Defect formation energy and maximum shift of a host atom across a set of lithium interstitials

We calculated the defect formation energy and maximum shift of a host atom of 11 lithium interstitials with PBE, using GPAW 26.7.0. The results are shown in the table below.

```
crystal   crystal structure                             defect  defect formation energy (eV)  max. shift of a host atom (Å)
SrH2                   Pnma  Li interstitial, cell of 25 atoms                           1.7                           0.39
FeAs2                  Pnnm  Li interstitial, cell of 25 atoms                           1.1                           0.27
SrS               rock salt  Li interstitial, cell of 33 atoms                           1.1                           0.26
Ba3AlAs3               Cmce  Li interstitial, cell of 29 atoms                           0.4                           0.26
SiGe                   Pmma  Li interstitial, cell of 33 atoms                           0.3                           0.09
AlAs            zinc blende  Li interstitial, cell of 55 atoms                           0.3                           0.06
Mg2Si          antifluorite  Li interstitial, cell of 25 atoms                           0.0                           0.08
SiGe5                P6_3mc  Li interstitial, cell of 49 atoms                           0.0                           0.07
CdS                wurtzite  Li interstitial, cell of 37 atoms                          -0.1                           0.13
GaInAs2               P-4m2  Li interstitial, cell of 33 atoms                          -0.2                           0.06
Ge3Sn                 P-4m2  Li interstitial, cell of 33 atoms                          -0.2                           0.05
```

The maximum shift of a host atom and the defect formation energy tend to go together here. In most cases, a crystal whose maximum shift of a host atom is larger also has a defect formation energy that is higher, although there can be exceptions. One exception is given by the Li interstitial in CdS and the Li interstitial in AlAs, with values of maximum shift of a host atom of 0.13 Å and 0.06 Å and values of defect formation energy of -0.1 eV and 0.3 eV. Here the crystal with the larger maximum shift of a host atom, the Li interstitial in CdS, has the lower defect formation energy. The crystal with the largest maximum shift of a host atom is the Li interstitial in SrH2 (0.39 Å), and the one with the smallest maximum shift of a host atom is the Li interstitial in Ge3Sn (0.05 Å).